Using PBE+U in VASP, the maximum atomic spin moment and volume per atom were calculated for 10 crystals of three elements, and these values make up the table below.

```
crystal             max. spin moment of an atom (μB)  volume per atom (Å³)
EuGa2Ni3 (P6/mmm)                               6.74                  15.8
EuMgPb (Pnma)                                   6.76                  30.4
SrMn3O7 (Pmmn)                                  3.02                  13.8
Gd2PbSe4 (I-42d)                                6.88                  25.7
Li5CoF8 (R-3m)                                  3.26                  10.3
Eu4PdGe12 (I4/mmm)                              6.70                  21.2
CrSeO5 (P4/n)                                   2.55                  11.6
Gd12Co6Sn (Im-3)                                7.00                  25.0
Gd2Ir12Sb7 (P-6)                                6.90                  19.0
Sr2GdAu2 (Pnnm)                                 7.01                  30.4
```

The maximum atomic spin moment ranges from 2.55 μB for CrSeO5, which has the smallest maximum atomic spin moment, up to 7.01 μB for Sr2GdAu2, which has the largest maximum atomic spin moment. In most cases, the crystals with a larger maximum atomic spin moment are also the ones whose volume per atom is larger, so the two properties tend to rise together. An example that breaks the trend is Gd12Co6Sn, whose maximum atomic spin moment of 7.00 μB is larger than the 6.76 μB of EuMgPb, but whose volume per atom of 25.0 Å³ is smaller than the 30.4 Å³ of EuMgPb. If the table is split into the 4 crystals that contain gadolinium and the others, the mean maximum atomic spin moment is 6.95 μB for the first group and 4.84 μB for the second.